Data brief: density, mean nearest-neighbour distance and formation energy of crystals that contain zirconium

Below are density, mean nearest-neighbour distance and formation energy of 17 crystals that contain zirconium. None of the values is measured. They were computed in VASP with PBEsol. Mean atomic mass comes from the chemical formula, not from the calculations.

| crystal | density (g/cm³) | mean nearest-neighbour distance (Å) | formation energy (eV/atom) | mean atomic mass (u) |
|---|---|---|---|---|
| ZrHf3O8 (C2/c) | 9.61 | 2.0558 | -3.6171 | 63 |
| Ba4ZrHf3O12 (Im-3m) | 7.87 | 2.2498 | -3.4668 | 68 |
| Sr2ZrNbO6 (I4/m) | 5.67 | 2.1428 | -3.1678 | 46 |
| ZrTi3S2O6 (C2/m) | 4.30 | 2.0248 | -2.5555 | 33 |
| Zr2Hf3NO4 (R3m) | 11.41 | 2.2369 | -2.2922 | 80 |
| Zr4Hf3C2N5 (I4mm) | 9.94 | 2.2591 | -1.7055 | 71 |
| ZrNb5N6 (P-6m2) | 8.34 | 2.1939 | -1.4472 | 53 |
| Zr2HfTiS8 (C222) | 4.20 | 2.4522 | -1.3937 | 55 |
| Zr2Nb2CN3 (R-3m) | 7.72 | 2.2278 | -1.3467 | 53 |
| KLaZr2Se6 (P4/mmm) | 5.02 | 2.7806 | -1.3439 | 83 |
| Zr3HfS8 (Cmmm) | 5.04 | 2.6178 | -1.3364 | 59 |
| ZrNb7N8 (Cmmm) | 8.32 | 2.1793 | -1.3079 | 53 |
| ZrHf3C4 (Pmmm) | 11.35 | 2.3048 | -1.0064 | 84 |
| Zr2Ta3C5 (R-3m) | 11.23 | 2.2507 | -0.7883 | 79 |
| ZrTaCo4Si4 (C2/m) | 8.07 | 2.3194 | -0.7339 | 62 |
| ZrTiPdSi3 (Amm2) | 5.83 | 2.6037 | -0.6095 | 55 |
| ZrHfTi2Si4 (Pmmm) | 6.31 | 2.6290 | -0.5735 | 60 |

The mean nearest-neighbour distance and the formation energy tend to rise together. Crystals with a larger mean nearest-neighbour distance mostly have a higher formation energy. Compare Zr4Hf3C2N5 with ZrNb7N8. The mean nearest-neighbour distance of Zr4Hf3C2N5 is larger, at 2.2591 Å against 2.1793 Å. The formation energy of Zr4Hf3C2N5 is lower, at -1.7055 eV/atom against -1.3079 eV/atom. This breaks the trend. Zr2Hf3NO4 and Zr2Ta3C5 have nearly the same mean nearest-neighbour distance: 2.2369 Å and 2.2507 Å. Their formation energies differ clearly: -2.2922 eV/atom and -0.7883 eV/atom. No crystal here exceeds KLaZr2Se6 in mean nearest-neighbour distance, at 2.7806 Å. None falls below ZrTi3S2O6, at 2.0248 Å.